This page collects work function, mean nearest-neighbour distance and surface energy for 8 films with (001) faces. All values come from PBEsol calculations in VASP.

| crystal | crystal structure | film | work function (eV) | mean nearest-neighbour distance (Å) | surface energy (J/m²) |
|---|---|---|---|---|---|
| NiS(001) | rock salt | 14.0 Å | 5.2 | 2.2006 | 0.34 |
| LaTe(001) | rock salt | 9.6 Å | 2.8 | 3.1090 | 0.46 |
| ScBi(001) | rock salt | 9.0 Å | 4.1 | 2.9163 | 0.59 |
| PdSeS(001) | P2_1/c | 11.3 Å | 5.1 | 2.2691 | 0.69 |
| Al(001) | fcc | 8.0 Å | 4.3 | 2.8384 | 1.14 |
| TiAl2(001) | I4_1/amd | 18.1 Å | 4.3 | 2.7134 | 1.75 |
| Al4Co3(001) | C2/m | 4.5 Å | 4.3 | 2.3555 | 1.87 |
| Co5Ni(001) | P2/m | 6.0 Å | 5.2 | 2.4206 | 2.61 |

The table places LaTe(001) at one end of the mean nearest-neighbour distance range, with 3.1090 Å, and NiS(001) at the other, with 2.2006 Å. The table shows a tendency for work function to fall where mean nearest-neighbour distance rises. Compare Co5Ni(001) with PdSeS(001): Co5Ni(001) has the larger mean nearest-neighbour distance, 2.4206 Å against 2.2691 Å, while its work function of 5.2 eV is larger than the 5.1 eV of PdSeS(001).